The following data cover 20 crystals of three elements. For each crystal they give the minimum optical phonon frequency, elastic constant C44 and elastic constant C11, calculated with PET-OMat-S in UPET 0.3.1.

```
crystal    structure  min. optical phonon at Γ (cm⁻¹)  C44 (GPa)  C11 (GPa)
GePb3Se4      P4/mmm                          −120.97      13.29      80.54
Na2NiF6        Fm-3m                          −102.84      14.63      42.79
NbInS4          R-3m                           −33.99      22.96     197.60
CdCu3O4        Pm-3m                            53.08      26.71     182.10
Al5Sb3As2        R3m                            39.25      28.01      99.98
MgCd4O5        I-4m2                            51.35      34.78     133.75
Si5Ge2C3       I-4m2                            69.78      39.98     171.28
B2TeS2        I4_1md                            62.67      50.73     161.20
Co4OsN4        P-43m                            63.00      51.04     421.65
Ta6AlPt        P-4m2                            53.62      55.99     327.15
Ir4Si3Ge          R3                            95.88      70.18     333.88
Ti2InW        P4/mmm                           115.43      76.39     233.85
Al3Ni2Cu3       P4mm                           101.80      85.15     125.60
MnCoNi          P3m1                           117.07      90.24     283.15
Co3Cu3Pt2       P4mm                            89.89      98.01     233.67
Al2Ni5Cu      I4/mmm                           120.62     126.73     304.30
Cr2CoPd       P4/mmm                           120.54     150.28     389.72
VSiGe           I4mm                           200.79     152.93     221.74
Mn2Co5Pt      P4/mmm                            79.71     158.96     368.92
HfTi2C3        P-3m1                           155.15     169.74     457.16
```

The minimum optical phonon frequency ranges from −120.97 cm⁻¹ for GePb3Se4 to 200.79 cm⁻¹ for VSiGe. In most cases, a higher minimum optical phonon frequency goes with a higher elastic constant C44. A counterexample is found in MnCoNi and Mn2Co5Pt. With 117.07 cm⁻¹ against 79.71 cm⁻¹, MnCoNi has the higher minimum optical phonon frequency. With 90.24 GPa against 158.96 GPa, its elastic constant C44 is still lower than that of Mn2Co5Pt.

Where a frequency in the table is negative, it should be read as imaginary. The structure is then not stable in this form.